## Point defects in crystals that contain magnesium: maximum atomic spin moment and gap between filled and empty levels

Calculations with HSE06+D3(BJ) in VASP gave the maximum atomic spin moment and gap between filled and empty levels of 9 point defects in crystals that contain magnesium, which are collected in this table. The geometries used here came from an earlier relaxation with r2SCAN.

| crystal | crystal structure | defect | max. spin moment of an atom (μB) | gap between filled and empty levels (eV) |
|---|---|---|---|---|
| Mg2CdSe2S | Cmc2_1 | 8.33% As | 0.3 | 1.3 |
| MgI2 | – | Cu-doped, sheet, cell of 36 atoms | 0.5 | 1.0 |
| Mg3ZnSi4N8 | P1 | 6.25% O | 0.2 | 0.8 |
| MgSiAs2 | I-42d | As vacancy, cell of 31 atoms | 0.1 | 0.3 |
| MgZnSe2 | P3m1 | Zn vacancy (site 3 of 3), cell of 35 atoms | 0.4 | 0.2 |
| Mg3Zn2CdO6 | P3m1 | Mg vacancy (site 2 of 3), cell of 35 atoms | 0.5 | 0.1 |
| Mg6ZnCdO8 | P2/m | Mg vacancy (site 4 of 4), cell of 31 atoms | 0.3 | 0.0 |
| MgZnO2 | P4/mmm | Zn vacancy, cell of 31 atoms | 0.1 | 0.0 |
| MgZnSiO4 | Imma | Si vacancy, cell of 27 atoms | 0.4 | 0.0 |

Averaged over the 4 crystals that contain oxygen, the gap between filled and empty levels was 0.0 eV. For the rest it was 0.7 eV. Within this table, no clear connection was found between the gap between filled and empty levels of a crystal and its maximum atomic spin moment.